Computed change in volume per atom and distance to the site's neighbours of point defects in crystals that contain phosphorus

The data set covers 9 point defects in crystals that contain phosphorus. For each crystal it gives change in volume per atom and distance to the site's neighbours, calculated with PBEsol using VASP.

| crystal | crystal structure | defect | change in volume (%) | mean distance to neighbours (Å) |
|---|---|---|---|---|
| Al2GaInP4 | P3m1 | 6.25% Si | 0.69 | 2.42 |
| GaAlP2 | P-4m2 | Se-doped, cell of 32 atoms | 0.62 | 2.53 |
| GaIn2P3 | P3m1 | Pb-doped, cell of 24 atoms | 2.12 | 2.65 |
| Al6InAs2P5 | Imm2 | 20% Ge | 2.24 | 2.51 |
| Al2AsP | P-4m2 | Te-doped, cell of 32 atoms | 1.07 | 2.69 |
| VPO5 | C2/m | Ge-doped, cell of 28 atoms | 4.91 | 1.76 |
| Al3Ga3P2N4 | Cm | 16.7% C | -3.39 | 1.95 |
| In5AsP4 | R3m | S-doped, cell of 40 atoms | 0.87 | 2.64 |
| AlGaInP3 | P3m1 | Sc-doped, cell of 24 atoms | -0.19 | 2.50 |

The distance to the site's neighbours ranges from 1.76 Å for Ge-doped VPO5 to 2.69 Å for Te-doped Al2AsP. The distance to the site's neighbours does not follow the change in volume per atom in any clear way here.